# Maximum atomic spin moment and maximum gap near the Fermi level of point defects in crystals that contain potassium

For 7 point defects in crystals that contain potassium we calculated the maximum atomic spin moment and maximum gap near the Fermi level with PBE, using VASP 6.6.1, and the results are collected in the table below. The geometries used here come from earlier relaxations with PBEsol.

\begin{tabular}{lrrrr}
\hline
crystal & crystal structure & defect & max. spin moment of an atom (μB) & max. gap near the Fermi level (eV) \\
\hline
KMnF3 & cubic perovskite & Fe-doped, cell of 40 atoms & 4.47 & 1.4 \\
K2MnS2 & Ibam & 12.5\% Ba & 4.02 & 0.7 \\
KCl & rock salt & Te-doped, cell of 32 atoms & 0.43 & 3.6 \\
K2Na3F5 & R-3m & H interstitial, cell of 31 atoms & 0.36 & 2.7 \\
K4HgAsP & R3m & Ge-doped, cell of 28 atoms & 0.23 & 0.4 \\
RbKTiCl6 & F-43m & Sb-doped, cell of 36 atoms & 0.21 & 1.4 \\
K2PtF6 & P-3m1 & K vacancy, cell of 26 atoms & 0.17 & 2.7 \\
\hline
\end{tabular}

The largest maximum gap near the Fermi level in the table belongs to Te-doped KCl, at 3.6 eV, while Ge-doped K4HgAsP has the smallest, at 0.4 eV. Sorting the crystals by maximum gap near the Fermi level gives no clear ordering of the maximum atomic spin moment.